The following table gives calculated volumes per atom for 6 crystals of space group P6_3/mmc. The calculations used PBE and were carried out in the unnamed code. The mean atomic mass is listed for reference only. It is taken from the formula and was not calculated.

| crystal | volume per atom (Å³) | mean atomic mass (u) |
|---|---|---|
| TaC3 | 9.82 | 54.2 |
| Ru2AlC | 12.20 | 60.3 |
| KMgF3 | 15.80 | 24.1 |
| AuSi3 | 16.31 | 70.3 |
| GaTlS3 | 22.23 | 74.1 |
| Ca3Ta | 30.96 | 75.3 |

The volume per atom spans a range from 9.82 Å³ for TaC3 up to 30.96 Å³ for Ca3Ta. In most rows, a higher mean atomic mass is paired with a larger volume per atom. Treat this as a tendency, not a rule. TaC3 and KMgF3 go against this tendency. The mean atomic mass of TaC3 (54.2 u) is higher than that of KMgF3 (24.1 u), yet its volume per atom (9.82 Å³) is smaller than the volume per atom of KMgF3 (15.80 Å³). Compare GaTlS3 (mean atomic mass 74.1 u) with Ca3Ta (mean atomic mass 75.3 u). The mean atomic mass is nearly the same, yet the volume per atom is 22.23 Å³ in one case and 30.96 Å³ in the other.